The table lists the band gap, electron affinity and ionisation energy of 8 films that contain aluminium, calculated with HSE03 in the unnamed code. The crystal structures were relaxed beforehand with PBEsol.

| crystal | crystal structure | film | band gap (eV) | electron affinity (eV) | ionisation energy (eV) |
|---|---|---|---|---|---|
| AlGa4P5(11-20) | R3m | 7.7 Å | 1.743 | 4.1 | 5.82 |
| Li10V3Al5Co2O20(100) | – | 10 Å, Co at the surface | 0.380 | 3.9 | 4.25 |
| AlIn4As2P3(11-20) | R3m | 8.3 Å | 1.740 | 3.8 | 5.53 |
| AlInP2(010) | Pmc2_1 | 13.8 Å | 1.984 | 3.7 | 5.72 |
| AlBiO3(11-20) | R-3 | 7.6 Å | 3.618 | 3.1 | 6.70 |
| TaAlO4(001) | C2/m | 12.3 Å | 5.259 | 2.5 | 7.77 |
| ScAlGaN3(11-20) | P3m1 | 8.1 Å | 2.678 | 2.3 | 5.02 |
| Li2VAlO4(100) | – | 10 Å, V at the surface | 2.651 | 1.6 | 4.21 |

Electron affinity ranges from 1.6 eV for Li2VAlO4(100) to 4.1 eV for AlGa4P5(11-20). On the whole, as band gap rises, electron affinity falls, with some departures. An exception: AlBiO3(11-20), with band gap 3.618 eV, has an electron affinity of 3.1 eV, while Li2VAlO4(100), with band gap 2.651 eV, has 1.6 eV. So AlBiO3(11-20) has the larger band gap, but its electron affinity is larger.